The values in the table come from RPBE calculations in VASP 6.6.1 and give the density, mean nearest-neighbour distance and minimum direct gap of 7 crystals that contain cadmium.

<table>
<tr><th>crystal</th><th>structure</th><th>density (g/cm³)</th><th>mean nearest-neighbour distance (Å)</th><th>minimum direct gap (eV)</th></tr>
<tr><td>Cd2TeSe</td><td>P3m1</td><td>5.2</td><td>2.775</td><td>0.252</td></tr>
<tr><td>Mg2CdHgSe4</td><td>Pmm2</td><td>4.7</td><td>2.655</td><td>0.977</td></tr>
<tr><td>MgCdSe2</td><td>R3m</td><td>4.2</td><td>2.650</td><td>1.323</td></tr>
<tr><td>CdS</td><td>P6_3mc</td><td>4.4</td><td>2.602</td><td>1.161</td></tr>
<tr><td>CdF2</td><td>fluorite</td><td>5.7</td><td>2.417</td><td>3.504</td></tr>
<tr><td>Zn2CdO3</td><td>P3m1</td><td>5.6</td><td>2.048</td><td>0.160</td></tr>
<tr><td>Mg2CdO3</td><td>P3m1</td><td>4.1</td><td>2.039</td><td>1.096</td></tr>
</table>

We find no clear connection between the minimum direct gap and the density of these crystals. The minimum direct gap ranges from 0.160 eV for Zn2CdO3 to 3.504 eV for CdF2.